## Crystals of two elements compared by formation energy, Fermi velocity and mean nearest-neighbour distance

Using ABINIT 10.8.3 with PBEsol, we obtained the formation energy, Fermi velocity and mean nearest-neighbour distance of 15 crystals of two elements, listed in the table below.

```
crystal	formation energy (eV/atom)	mean Fermi velocity (×10⁵ m/s)	mean nearest-neighbour distance (Å)
VP (NiAs type)	-0.9258	2.4	2.3690
TiSb (zinc blende)	0.3097	2.1	2.6738
TiSb (rock salt)	-0.3520	3.6	2.7628
TiRh (CsCl type)	-0.7220	3.5	2.6622
TiRh (WC type)	-0.4537	2.7	2.6440
Nb3W (Fm-3m)	-0.0323	6.0	2.8028
GaFe3 (Fm-3m)	-0.1166	2.6	2.4536
CdSe (rock salt)	-0.4791	4.4	2.8144
CoCu (WC type)	0.1560	3.1	2.4594
TaPd2 (Immm)	-0.4829	5.3	2.7638
AlIn (Cmmm)	0.1951	14.5	3.0459
NbAg (Cmmm)	0.2266	5.3	2.7053
Li2Pb (antifluorite)	-0.0247	6.6	2.8483
Ga2Pt (P4/mmm)	-0.3103	7.1	2.5869
NbRe3 (Cmmm)	0.1076	5.2	2.6784
```

Crystals with a larger mean nearest-neighbour distance mostly have a higher Fermi velocity as well. Compare TiSb (rock salt) and Ga2Pt: the mean nearest-neighbour distance is 2.7628 Å for TiSb (rock salt) and 2.5869 Å for Ga2Pt, while the Fermi velocity is 3.6 ×10⁵ m/s and 7.1 ×10⁵ m/s. Against the tendency, the Fermi velocity of TiSb (rock salt) is lower. The 4 crystals that contain titanium have a mean Fermi velocity of 3.0 ×10⁵ m/s, the others one of 5.7 ×10⁵ m/s.